The values in the table come from PBEsol calculations in GPAW and give the density, mean nearest-neighbour distance and formation energy of 8 crystals of space group P-3m1. We take the mean atomic mass directly from the formula rather than from the calculations.

```
crystal     density (g/cm³)  mean nearest-neighbour distance (Å)  formation energy (eV/atom)  mean atomic mass (u)
LuMg3Sc2                4.0                               3.0956                     -0.0235                    56
Cs2HfCdBr6              5.2                               2.9357                     -1.4412                   104
InAu3Sn4               10.2                               2.8355                     -0.1486                   148
CuAu2Sn3               10.7                               2.7066                     -0.1869                   136
BaSr2O3                 5.5                               2.6124                     -2.6886                    60
Hf3TiNb2N6             10.9                               2.2031                     -1.6628                    71
Ba2NbSbTe6              6.2                               3.0214                     -0.6849                   125
BaAg2O2                 7.6                               2.4965                     -0.9378                    77
```

The density is highest for Hf3TiNb2N6, at 10.9 g/cm³, and lowest for LuMg3Sc2, at 4.0 g/cm³. Crystals with a higher density tend to have a smaller mean nearest-neighbour distance, though the relation is not strict. The tendency does not hold for InAu3Sn4 and BaSr2O3. With 10.2 g/cm³ against 5.5 g/cm³, InAu3Sn4 has the higher density, yet its mean nearest-neighbour distance is larger: 2.8355 Å against 2.6124 Å. The same happens for CuAu2Sn3 and BaAg2O2. Here CuAu2Sn3 has the higher density of the two, 10.7 g/cm³ against 7.6 g/cm³ for BaAg2O2, and yet its mean nearest-neighbour distance is larger, at 2.7066 Å compared with 2.4965 Å.

The calculations do not establish that all of these crystals can be made. Several of them exist only in theory.